**Computed electron affinity and ionisation energy in films with (110) faces**

Shown below are 11 films with (110) faces with their electron affinity and ionisation energy. All values were calculated with HSE06@PBE using GPAW. Structural relaxation was done beforehand with PBE, a different method from that of the calculations themselves.

```
crystal        crystal structure                     film  electron affinity (eV)  ionisation energy (eV)
Na4H3F(110)               P4/mmm                    9.6 Å                     0.8                     5.1
NaC(110)                I4_1/acd                    9.6 Å                     1.3                     5.8
CsI(110)               rock salt                    8.3 Å                     1.5                     5.7
MgTe(110)            zinc blende                    4.6 Å                     2.8                     6.5
SiC(110)             zinc blende         12.3 Å, H-capped                     2.9                     5.7
SnPbTe2(110)              P4/mmm                   19.4 Å                     3.4                     4.4
GaAgSe2(110)               I-42d                    4.3 Å                     3.6                     6.7
GaAs(110)            zinc blende                   10.2 Å                     3.9                     5.3
AlAs(110)            zinc blende                   14.2 Å                     4.2                     5.7
In2Se3(110)                 Imm2                   11.6 Å                     4.6                     6.6
Hg3Te2Se(110)                  –  14 Å, Se at the surface                     5.0                     5.5
```

Among these crystals, the ionisation energy is highest for GaAgSe2(110) and lowest for SnPbTe2(110), at 6.7 eV and 4.4 eV respectively. There is no obvious connection here between the ionisation energy and the electron affinity. On average, the ionisation energy is 6.3 eV for the 3 crystals that contain selenium and 5.5 eV for the rest.